The table below collects the band gap and effective hole mass for 14 crystals that contain oxygen, computed with LDA in CP2K. One thing to keep in mind is that the structures were relaxed beforehand with a different method, PBEsol. Keep in mind that the mean atomic mass is not an output of the calculations, because the formula fixes it.

| crystal | structure | band gap (eV) | hole mass (mₑ) | mean atomic mass (u) |
|---|---|---|---|---|
| Y2ScAlO6 | R-3 | 4.33 | 0.959 | 34.57 |
| La2SO2 | P-3m1 | 2.79 | 1.350 | 68.38 |
| AlBiO3 | R3c | 2.59 | 1.657 | 56.79 |
| Y4S3O3 | Pnc2 | 2.38 | 1.348 | 49.98 |
| KScTi2O6 | Amm2 | 2.31 | 1.597 | 27.58 |
| CuScO2 | P6_3/mmc | 2.31 | 2.010 | 35.12 |
| Y4S5O | P2_12_12 | 2.08 | 1.018 | 53.19 |
| Sc2AlBiO6 | P-6m2 | 1.81 | 0.737 | 42.19 |
| TiSnPb2O6 | P2_1/c | 1.47 | 0.692 | 67.70 |
| LaSb3O8 | Cm | 1.31 | 2.154 | 52.68 |
| Mg3CdO4 | Cm | 1.22 | 2.122 | 31.17 |
| SiSn3O8 | C2 | 1.03 | 2.185 | 42.68 |
| Zn3In2GeO8 | Cm | 0.75 | 2.898 | 44.74 |
| SiGeAs2O | Cc | 0.72 | 0.518 | 53.31 |

If we look down the band gap column, Y2ScAlO6 has the largest band gap, 4.33 eV, while SiGeAs2O has the smallest band gap, 0.72 eV. Knowing the band gap of one of these crystals wouldn't let us guess its effective hole mass with any confidence. Averaging the band gap over the 3 crystals that contain yttrium gives 2.93 eV. Over the others it gives 1.66 eV.